Gap between filled and empty levels and defect formation energy calculated for point defects in crystals that contain gallium

The table below lists the gap between filled and empty levels and defect formation energy of 10 point defects in crystals that contain gallium, all calculated with PBE in Quantum ESPRESSO 7.5.

| crystal | crystal structure | defect | gap between filled and empty levels (eV) | defect formation energy (eV) |
|---|---|---|---|---|
| Al3Ga3AsP5 | Cm | P interstitial, cell of 25 atoms | 0.00 | 3.32 |
| GaB5As6 | Cm | B vacancy (site 3 of 5), cell of 35 atoms | 0.00 | 0.83 |
| AlGaInP3 | Imm2 | P vacancy (next to 2 Al and 2 Ga), cell of 29 atoms | 0.00 | 3.84 |
| Al2GaAs2P | P3m1 | Cu interstitial, cell of 25 atoms | 0.00 | 1.92 |
| Al2GaN3 | P3m1 | N vacancy (site 4 of 6), cell of 47 atoms | 0.00 | 5.58 |
| Ga2Cu2Se3S | C2 | Ga vacancy, cell of 31 atoms | 0.00 | 2.37 |
| Al2Ga2Sb2AsP | Pm | Al vacancy (next to 1 As and 3 Sb), cell of 31 atoms | 0.00 | 1.72 |
| AlGa3O6 | R3 | Ga vacancy (site 3 of 3), cell of 39 atoms | 0.00 | 8.59 |
| Ga2In3As2P3 | R3m | Ga-on-In antisite (next to 3 As and 1 P), cell of 30 atoms | 0.02 | -0.41 |
| Ga3In2As2P3 | Cm | In-on-Ga antisite (next to 1 As and 3 P), cell of 30 atoms | 0.51 | 0.34 |

- Moving to entries with a larger gap between filled and empty levels, one usually finds that the defect formation energy is lower.
- Compared with the Ga-on-In antisite in Ga2In3As2P3, the In-on-Ga antisite in Ga3In2As2P3 has a larger gap between filled and empty levels (0.51 eV vs. 0.02 eV) and still a higher defect formation energy (0.34 eV vs. -0.41 eV), contrary to the trend.
- Of all entries, the Ga-on-In antisite in Ga2In3As2P3 has the lowest defect formation energy at -0.41 eV, whereas the Ga vacancy in AlGa3O6 reaches 8.59 eV, the highest defect formation energy listed.
- A mean defect formation energy of 1.29 eV is found for the 6 entries that contain arsenic, while the remaining entries give 5.09 eV.